**Calculated values of outward shift of the neighbours and maximum shift of a host atom across point defects in crystals that contain sulfur**

For 11 point defects in crystals that contain sulfur, we calculated the outward shift of the neighbours and maximum shift of a host atom with Stillinger-Weber, using LAMMPS, and the results are collected in the table below.

| crystal | crystal structure | defect | mean outward shift of neighbours (Å) | max. shift of a host atom (Å) |
|---|---|---|---|---|
| CdHgS2 | P-4m2 | Hg vacancy, cell of 31 atoms | -0.004 | 0.00 |
| Zn5Se2S3 | R3m | Se-on-S antisite (site 2 of 3), cell of 30 atoms | 0.076 | 0.09 |
| Zn5CdS6 | P3m1 | Zn vacancy (site 1 of 5), cell of 35 atoms | -0.329 | 0.33 |
| Zn4TeSe2S | I-42m | Se-on-S antisite, cell of 32 atoms | 0.071 | 0.07 |
| Cd4Hg2Se3S3 | P3m1 | Hg-on-Cd antisite (site 2 of 4), cell of 36 atoms | 0.010 | 0.02 |
| Zn3Hg2S5 | R3m | S vacancy (site 2 of 5), cell of 29 atoms | 0.031 | 0.05 |
| Zn2Hg2SeS3 | P3m1 | Zn-on-Hg antisite (next to 1 S and 3 Se), cell of 32 atoms | -0.122 | 0.15 |
| Zn5CdTe3S3 | P3m1 | Te vacancy (next to 4 Zn), cell of 35 atoms | -0.098 | 0.15 |
| Zn2TeS | R3m | Te vacancy, cell of 27 atoms | -0.120 | 0.20 |
| ZnHgS2 | P3m1 | Zn-on-Hg antisite, cell of 36 atoms | -0.147 | 0.16 |
| Zn3CdS4 | P3m1 | Zn vacancy (site 1 of 3), cell of 31 atoms | -0.325 | 0.34 |

Among these crystals, the Zn vacancy in Zn3CdS4 has the largest maximum shift of a host atom at 0.34 Å, while the Hg vacancy in CdHgS2 has the smallest at 0.00 Å. The outward shift of the neighbours and the maximum shift of a host atom largely run against each other, so a larger outward shift of the neighbours mostly comes with a smaller maximum shift of a host atom. Compare the Se-on-S antisite in Zn5Se2S3 with the Hg vacancy in CdHgS2. The outward shift of the neighbours is larger for the Se-on-S antisite in Zn5Se2S3 (0.076 Å against -0.004 Å), but the maximum shift of a host atom of the Se-on-S antisite in Zn5Se2S3 is larger (0.09 Å against 0.00 Å).